Crystals of four elements and their calculated Young's modulus, volume per atom and bulk modulus

We used LAMMPS with rigid-ion Morse to calculate the Young's modulus, volume per atom and bulk modulus of 10 crystals of four elements, and the table summarizes what came out. The mean atomic mass needs no calculation, as it follows from the formula alone.

<table>
<tr><th>crystal</th><th>structure</th><th>Young's modulus (GPa)</th><th>mean atomic mass (u)</th><th>volume per atom (Å³)</th><th>bulk modulus (GPa)</th></tr>
<tr><td>Mg3ZnSi2O8</td><td>P-3m1</td><td>123.8</td><td>23.0</td><td>10.67</td><td>113.03</td></tr>
<tr><td>Li2TiCoO4</td><td>P1</td><td>145.8</td><td>23.1</td><td>9.18</td><td>129.73</td></tr>
<tr><td>Ti2CoNiO6</td><td>R3</td><td>201.4</td><td>30.9</td><td>10.49</td><td>165.88</td></tr>
<tr><td>SrSc2TiO6</td><td>Imm2</td><td>158.6</td><td>32.1</td><td>12.53</td><td>136.53</td></tr>
<tr><td>TiMnNiO4</td><td>Imma</td><td>186.0</td><td>32.2</td><td>11.14</td><td>150.72</td></tr>
<tr><td>SrCaGe2O6</td><td>Pmma</td><td>293.3</td><td>36.9</td><td>10.87</td><td>207.36</td></tr>
<tr><td>Zr6TiGeO16</td><td>C2</td><td>286.2</td><td>38.5</td><td>11.38</td><td>224.65</td></tr>
<tr><td>ZrGeSn2O8</td><td>Pm</td><td>313.1</td><td>44.1</td><td>11.51</td><td>240.19</td></tr>
<tr><td>CrCuSn2O6</td><td>R3</td><td>208.2</td><td>44.9</td><td>10.87</td><td>144.65</td></tr>
<tr><td>Ba3SrCa2O6</td><td>P-62m</td><td>86.3</td><td>56.3</td><td>17.55</td><td>71.38</td></tr>
</table>

The Young's modulus tends to follow the bulk modulus, being higher for most crystals whose bulk modulus is higher. Ti2CoNiO6 and CrCuSn2O6 run against this tendency. Although the bulk modulus of Ti2CoNiO6 is higher, 165.88 GPa as against 144.65 GPa, its Young's modulus (201.4 GPa) is lower than that of CrCuSn2O6 (208.2 GPa). The mean bulk modulus is 224.07 GPa among the 3 crystals that contain germanium and 130.27 GPa among those that do not. Of all the crystals listed, ZrGeSn2O8 has the highest bulk modulus (240.19 GPa) and Ba3SrCa2O6 the lowest (71.38 GPa).